For this entry we calculated the band gaps of 6 crystals of space group P6_3/mmc, using PW91 as implemented in GPAW 26.7.0. The crystal structures were relaxed beforehand with rev-vdW-DF2, not with the method used for these values. Unlike the other columns, the mean atomic mass is simply worked out from the formula.

<table>
<tr><th>crystal</th><th>mean atomic mass (u)</th><th>band gap (eV)</th></tr>
<tr><td>C</td><td>12.01</td><td>0.0</td></tr>
<tr><td>MoTe2</td><td>117.05</td><td>0.7</td></tr>
<tr><td>WS2</td><td>82.65</td><td>1.0</td></tr>
<tr><td>BN</td><td>12.41</td><td>3.5</td></tr>
<tr><td>GaN</td><td>41.87</td><td>1.4</td></tr>
<tr><td>MoSe2</td><td>84.63</td><td>0.8</td></tr>
</table>

In this table, the band gap and the mean atomic mass show no clear relation to each other. The largest band gap belongs to BN, with 3.5 eV, and the smallest band gap to C, with 0.0 eV.

Keep in mind that PW91 usually gives band gaps smaller than the measured values.